## Crystals that contain sulfur: linear thermal expansion coefficient at 300 K, volume per atom, band gap and Grüneisen parameter

VASP was used to calculate linear thermal expansion coefficient at 300 K, volume per atom, band gap and Grüneisen parameter at the PBEsol level for 9 crystals that contain sulfur, and the table reports the values obtained.

```
crystal	linear thermal expansion at 300 K (×10⁻⁶/K)	volume per atom (Å³)	band gap (eV)	Grüneisen parameter at 300 K
SrCaS2 (P4/mmm)	14.0	24.679	2.21	1.514
NaBiS2 (R-3m)	20.6	23.437	1.39	1.584
AlInS2 (C2/c)	11.5	23.232	0.36	0.413
YPbS2 (P4/mmm)	16.0	23.091	0.00	2.072
AlPS4 (I-4)	12.2	21.921	2.15	0.548
CaMgS2 (P4/mmm)	18.2	20.107	2.13	1.966
CdS (NiAs type)	17.8	20.084	0.63	2.244
Hf4Si3GeS4 (I-42m)	8.0	16.320	0.00	1.551
TiS (WC type)	7.8	14.318	0.00	1.465
```

Crystals with a larger Grüneisen parameter mostly have a larger linear thermal expansion coefficient at 300 K as well. The tendency does not hold for YPbS2 compared with NaBiS2. Although the Grüneisen parameter of YPbS2 is larger (2.072 against 1.584), its linear thermal expansion coefficient at 300 K, 16.0 ×10⁻⁶/K, is smaller than the 20.6 ×10⁻⁶/K of NaBiS2. Another exception occurs for Hf4Si3GeS4 relative to AlPS4. Grüneisen parameter: 1.551 for Hf4Si3GeS4, 0.548 for AlPS4, so the Grüneisen parameter of Hf4Si3GeS4 is larger. Linear thermal expansion coefficient at 300 K: 8.0 ×10⁻⁶/K for Hf4Si3GeS4, 12.2 ×10⁻⁶/K for AlPS4, so the linear thermal expansion coefficient at 300 K of Hf4Si3GeS4 is smaller. The largest value of linear thermal expansion coefficient at 300 K is found for NaBiS2, the smallest for TiS. The two values are 20.6 ×10⁻⁶/K and 7.8 ×10⁻⁶/K.